The table below lists the lattice thermal conductivity at 300 K, volume per atom and lattice parameter c of 7 crystals of space group R-3c, as calculated with PBEsol in GPAW 26.7.0.

<table>
<tr><th>crystal</th><th>lattice thermal conductivity at 300 K (W/(m K))</th><th>volume per atom (Å³)</th><th>c (Å)</th></tr>
<tr><td>CaCO3</td><td>2.91</td><td>12.2</td><td>16.88</td></tr>
<tr><td>ZnCO3</td><td>5.23</td><td>9.3</td><td>14.87</td></tr>
<tr><td>LuBO3</td><td>7.53</td><td>11.2</td><td>16.08</td></tr>
<tr><td>MgCO3</td><td>15.73</td><td>9.3</td><td>14.92</td></tr>
<tr><td>AlF3</td><td>16.50</td><td>11.0</td><td>12.58</td></tr>
<tr><td>Al2O3</td><td>34.92</td><td>8.7</td><td>13.06</td></tr>
<tr><td>AlBO3</td><td>41.64</td><td>8.0</td><td>13.77</td></tr>
</table>

The lattice thermal conductivity at 300 K ranges from 2.91 W/(m K) for CaCO3 to 41.64 W/(m K) for AlBO3. For most entries, a higher lattice thermal conductivity at 300 K is accompanied by a smaller volume per atom. AlF3 and ZnCO3 run against this tendency. Although AlF3 has the higher lattice thermal conductivity at 300 K (16.50 W/(m K), compared with 5.23 W/(m K) for ZnCO3), its volume per atom of 11.0 Å³ is larger than the 9.3 Å³ of ZnCO3. The 3 crystals that contain aluminium have a mean lattice thermal conductivity at 300 K of 31.02 W/(m K), the others one of 7.85 W/(m K).